**Calculated volume per atom and minimum direct gap for crystals that contain lanthanum**

The table below lists volume per atom and minimum direct gap for 16 crystals that contain lanthanum, calculated with PBEsol in the unnamed code.

```
crystal    structure  volume per atom (Å³)  minimum direct gap (eV)
KLaSn2O6       Fm-3m                13.265                    1.474
PaBa2LaO6      Fm-3m                18.116                    3.415
LaNbO4         P-4m2                12.339                    2.054
LaVO4       I4_1/amd                14.931                    3.076
LaAl2BiO6     P4/nbm                10.732                    3.179
La2AlGaO6        R-3                11.237                    4.331
La2O3           R-3c                17.140                    3.974
Ba2LaSbO6      Fm-3m                16.048                    4.169
LaCl3          Fm-3m                21.410                    2.616
LiLaNb2O7      I-4m2                13.343                    1.836
LaLuSc2O6      I-42m                12.396                    3.414
La2ScInO6        R-3                13.468                    4.400
KLaScTaO6       P4mm                13.111                    2.014
La2ScAlO6      P-6m2                14.077                    3.366
LaSbO4          Pbcn                14.979                    3.103
LaLuZr2O7       Imma                13.342                    3.007
```

Across these crystals, minimum direct gap and volume per atom vary without a clear connection. With almost equal minimum direct gap (3.415 eV, 3.414 eV), PaBa2LaO6 and LaLuSc2O6 still differ in volume per atom, at 18.116 Å³ and 12.396 Å³.